The following table holds 12 point defects in crystals that contain zirconium. For each of them the defect formation energy, density of states near the Fermi level and maximum shift of a host atom were calculated with PBE, and the program used was GPAW.

| crystal | crystal structure | defect | defect formation energy (eV) | DOS within 0.4 eV of the Fermi level (states/eV per atom) | max. shift of a host atom (Å) |
|---|---|---|---|---|---|
| ZrHfMo4 | F-43m | Zr-on-Hf antisite, cell of 24 atoms | 0.086 | 0.6 | 0.01 |
| ZrNb3C4 | R-3m | C interstitial, cell of 33 atoms | 4.209 | 0.3 | 0.36 |
| ZrC | rock salt | Zr vacancy, cell of 31 atoms | 8.983 | 0.3 | 0.11 |
| MgZrCu2C2 | P4/mmm | Mg-on-Zr antisite, cell of 24 atoms | 2.276 | 0.4 | 0.06 |
| Zr4ZnGeC2 | P-6m2 | Zn vacancy, cell of 31 atoms | 1.514 | 0.5 | 0.07 |
| ZrN | rock salt | Zr vacancy, cell of 31 atoms | 3.042 | 0.3 | 0.07 |
| ZrMo2 | cubic Laves | Mo vacancy, cell of 23 atoms | 3.339 | 0.9 | 0.11 |
| Zr6CN3 | R3 | N vacancy (site 1 of 3), cell of 29 atoms | 3.508 | 0.6 | 0.09 |
| Zr3CN2 | I4/mmm | N-on-C antisite, cell of 30 atoms | -1.528 | 0.3 | 0.02 |
| ZrVSi | P4/nmm | Si vacancy, cell of 23 atoms | 4.158 | 0.7 | 0.02 |
| ZrOs | CsCl type | Zr-on-Os antisite, cell of 32 atoms | 0.891 | 0.4 | 0.05 |
| ZrHf3C4 | R-3m | C vacancy (next to 3 Hf and 3 Zr), cell of 31 atoms | 1.392 | 0.2 | 0.07 |

The maximum shift of a host atom is largest for the C interstitial in ZrNb3C4, at 0.36 Å, and smallest for the Zr-on-Hf antisite in ZrHfMo4, at 0.01 Å. In most of the table, the maximum shift of a host atom grows with the defect formation energy, so that a higher defect formation energy tends to come with a larger maximum shift of a host atom. The Si vacancy in ZrVSi and the Zn vacancy in Zr4ZnGeC2 go against the tendency. Although the defect formation energy of the Si vacancy in ZrVSi is higher (4.158 eV versus 1.514 eV), its maximum shift of a host atom is smaller than that of the Zn vacancy in Zr4ZnGeC2 (0.02 Å versus 0.07 Å). Take the C interstitial in ZrNb3C4 and the Si vacancy in ZrVSi: their defect formation energies (4.209 eV and 4.158 eV) are close, while their maximum shifts of a host atom (0.36 Å and 0.02 Å) are clearly apart.

Each defect is neutral, and its energy assumes that atoms are exchanged with the pure elements.